**Crystals with the hcp structure: calculated c-axis product of resistivity and mean free path and lattice parameter c**

The table below lists the c-axis product of resistivity and mean free path and lattice parameter c of 7 crystals with the hcp structure. All values were calculated with PBEsol in SIESTA.

| crystal | c-axis product of resistivity and mean free path (×10⁻¹⁶ Ω m²) | c (Å) |
|---|---|---|
| Li | 9.75 | 4.9727 |
| La | 7.15 | 5.9798 |
| Lu | 5.87 | 5.3591 |
| Hf | 11.29 | 4.9945 |
| Re | 4.49 | 4.4464 |
| Ti | 9.88 | 4.5827 |
| Zr | 9.57 | 5.1267 |

For these crystals, the lattice parameter c was not a useful guide to the c-axis product of resistivity and mean free path, as the two showed no clear relation. The largest c-axis product of resistivity and mean free path in the table was found for Hf (11.29 ×10⁻¹⁶ Ω m²), the smallest for Re (4.49 ×10⁻¹⁶ Ω m²).